**Calculated elastic constant C11, volume per atom and transverse speed of sound of crystals that contain cobalt**

The following table holds the elastic constant C11, volume per atom and transverse speed of sound of 8 crystals that contain cobalt. The values come from calculations in LAMMPS with EAM.

| crystal | C11 (GPa) | volume per atom (Å³) | transverse speed of sound (km/s) |
|---|---|---|---|
| CoCu3 (Cu3Au type) | 168 | 11.639 | 2.5 |
| CoCu2Ag (P3m1) | 170 | 13.275 | 1.9 |
| Co3Pd (Cu3Au type) | 215 | 12.268 | 2.5 |
| CoAg (NiAs type) | 227 | 14.296 | 2.3 |
| ZrCo2 (cubic Laves) | 228 | 13.876 | 2.8 |
| Co10NiAg (P3m1) | 242 | 11.682 | 2.5 |
| CoCu3Pt2 (P3m1) | 249 | 12.436 | 1.8 |
| Co3Pd2 (P-3m1) | 271 | 12.808 | 2.4 |

The elastic constant C11 is highest for Co3Pd2, at 271 GPa, and lowest for CoCu3, at 168 GPa. No consistent trend connects the elastic constant C11 with the transverse speed of sound here. CoAg and ZrCo2 have nearly the same elastic constant C11 (227 GPa and 228 GPa) but clearly different transverse speeds of sound (2.3 km/s and 2.8 km/s). Splitting the table gives 3 crystals that contain copper, with a mean elastic constant C11 of 196 GPa. The other crystals average 237 GPa.